Calculated band gap and net spin moment per atom of crystals that contain fluorine

The table lists the band gap and net spin moment per atom of 16 crystals that contain fluorine, calculated with PBEsol in GPAW. The crystal structures had been relaxed beforehand with PBE.

```
crystal,structure,band gap (eV),net moment per atom (μB)
HfCrF6,Fm-3m,0.0,0.50
CrF2,P4_2/mnm,0.0,0.00
K2FeCuF6,P4/mmm,0.0,0.45
NiSnPF,P4/mmm,0.0,0.19
FeCoF4,Cmmm,0.0,0.24
Cs2NaMnF6,Fm-3m,0.0,0.40
FeF2,rutile,0.2,0.00
ZnCo3F8,P2/m,0.2,0.75
CoNiF4,Cmmm,0.3,0.17
NiF2,rutile,0.5,0.67
LiFeF4,Cmmm,0.6,0.83
Mn2PF,R-3m,0.8,0.00
KNiF3,cubic perovskite,1.2,0.00
HfNiF6,Fm-3m,1.4,0.25
KMnF3,cubic perovskite,2.2,0.00
HfMnF6,Fm-3m,2.7,0.62
```

No consistent relation between the band gap and the net spin moment per atom is apparent here. Averaged over the 4 crystals that contain manganese, the band gap is 1.4 eV, against 0.4 eV for the rest.